For 7 crystals of space group C2/m that contain phosphorus, the lattice parameter b, density of states near the Fermi level and lattice parameter c were calculated with PBEsol in the unnamed code. The results are listed in the table below.

| crystal | b (Å) | DOS within 0.2 eV of the Fermi level (states/eV per atom) | c (Å) |
|---|---|---|---|
| CrAsP | 3.0755 | 0.266 | 7.16 |
| WP2 | 3.1472 | 0.275 | 7.45 |
| Ta2Nb3P5 | 3.5202 | 0.617 | 8.62 |
| TaAsP | 3.3257 | 0.102 | 7.56 |
| VP2 | 3.0630 | 0.171 | 7.09 |
| In4PIO4 | 3.6603 | 0.315 | 8.27 |
| AlBP2 | 3.4173 | 0.086 | 6.20 |

Ta2Nb3P5 has the highest density of states near the Fermi level in the table (0.617 states/eV per atom). The lowest density of states near the Fermi level is found for AlBP2 (0.086 states/eV per atom). With some exceptions, the crystals with higher densities of states near the Fermi level are also those with larger lattice parameters c. Compare CrAsP (density of states near the Fermi level 0.266 states/eV per atom, lattice parameter c 7.16 Å) with TaAsP (density of states near the Fermi level 0.102 states/eV per atom, lattice parameter c 7.56 Å). The density of states near the Fermi level is higher for CrAsP, but the lattice parameter c is smaller, contrary to the tendency.